Listed: 6 crystals that contain germanium, with their Poisson's ratio, volume per atom and Debye temperature from PBEsol calculations in VASP.

<table>
<tr><th>crystal</th><th>structure</th><th>Poisson's ratio</th><th>volume per atom (Å³)</th><th>elastic Debye temperature (K)</th></tr>
<tr><td>NbCoGe</td><td>half-Heusler</td><td>0.2740</td><td>14.95</td><td>480</td></tr>
<tr><td>Y2SiGeO7</td><td>Cm</td><td>0.3284</td><td>13.47</td><td>483</td></tr>
<tr><td>Ti2GeSnO8</td><td>Immm</td><td>0.2899</td><td>10.60</td><td>664</td></tr>
<tr><td>GeTe</td><td>R3m</td><td>0.1997</td><td>26.23</td><td>253</td></tr>
<tr><td>Cs2GeCl6</td><td>Fm-3m</td><td>0.2719</td><td>29.53</td><td>145</td></tr>
<tr><td>Ge3C</td><td>P-4m2</td><td>0.2422</td><td>16.83</td><td>430</td></tr>
</table>

Sorted by volume per atom, the crystals stand in exactly the reverse order of that by Debye temperature. The volume per atom is largest for Cs2GeCl6 (29.53 Å³) and smallest for Ti2GeSnO8 (10.60 Å³).